### Table of mean nearest-neighbour distance and density of states near the Fermi level for crystals that contain rhodium

Listed here are 19 crystals that contain rhodium with their mean nearest-neighbour distance and density of states near the Fermi level. The values come from calculations with PBEsol, run in GPAW.

```
crystal             mean nearest-neighbour distance (Å)  DOS within 0.2 eV of the Fermi level (states/eV per atom)
RhB (NiAs type)                                  2.1215                                                       0.13
Li4RhH4 (I4/m)                                   1.8110                                                       0.14
NiRhAs (P4/nmm)                                  2.3606                                                       0.16
Al3RhN (Pm-3m)                                   2.1295                                                       0.28
KRh2P2 (I4/mmm)                                  2.5363                                                       0.30
Al2CoRh (P4/mmm)                                 2.4994                                                       0.36
Al4CuRh (P4/mmm)                                 2.5239                                                       0.45
Rh3Pb2S2 (R-3m)                                  2.4639                                                       0.53
Lu2CoRhC2 (Pmmm)                                 2.0320                                                       0.54
InRh (CsCl type)                                 2.7651                                                       0.56
AlRh (NiAs type)                                 2.5662                                                       0.63
Cu3Rh (Cmme)                                     2.4802                                                       0.72
RbKRhF6 (F-43m)                                  2.1597                                                       0.80
TaCo2Rh (P4/mmm)                                 2.6042                                                       0.85
RhTe (zinc blende)                               2.5229                                                       0.88
RhRu2 (P-3m1)                                    2.6236                                                       0.99
RhRu (C2/m)                                      2.6454                                                       1.14
CoRh (R-3m)                                      2.5751                                                       1.51
PtRh (P-3m1)                                     2.6793                                                       1.79
```

A higher density of states near the Fermi level goes, on the whole, with a larger mean nearest-neighbour distance. Compared with KRh2P2, RbKRhF6 has a higher density of states near the Fermi level, 0.80 states/eV per atom against 0.30 states/eV per atom. Even so, its mean nearest-neighbour distance of 2.1597 Å is smaller than that of KRh2P2, 2.5363 Å. In this set the mean nearest-neighbour distance is largest for InRh (2.7651 Å) and smallest for Li4RhH4 (1.8110 Å).